For 10 films with (001) faces, we calculated the mean nearest-neighbour distance and surface energy with PET-OMat-S, using UPET 0.3.1, and gathered the results in the table.

```
crystal	crystal structure	film	mean nearest-neighbour distance (Å)	surface energy (J/m²)
FeCo5(001)	P2/m	12.0 Å	2.457	2.1
Ga2Cu(001)	P4/mmm	17.3 Å	2.594	0.8
Co3Se4(001)	C2/m	10.7 Å	2.300	1.0
Co3B(001)	Pnma	4.3 Å	1.955	2.6
Na2InCuP2(001)	P-4m2	21.3 Å	2.735	0.2
Li9Al4(001)	C2/m	10.3 Å	2.705	0.7
TiSi2(001)	Fddd	4.3 Å	2.475	1.6
Ta2NbSi3Ge3(001)	C2	13.3 Å	2.614	1.7
AuSb2(001)	Pa-3	13.3 Å	2.752	0.3
La(001)	fcc	7.7 Å	3.586	0.6
```

Here mean nearest-neighbour distance and surface energy pull in opposite directions. Where the mean nearest-neighbour distance is larger, the surface energy is usually lower. Compare Ta2NbSi3Ge3(001) with Co3Se4(001). Ta2NbSi3Ge3(001) has a larger mean nearest-neighbour distance, 2.614 Å against 2.300 Å, and still its surface energy, at 1.7 J/m², is higher than that of Co3Se4(001), at 1.0 J/m². Of all the crystals here, La(001) has the largest mean nearest-neighbour distance (3.586 Å) and Co3B(001) the smallest (1.955 Å).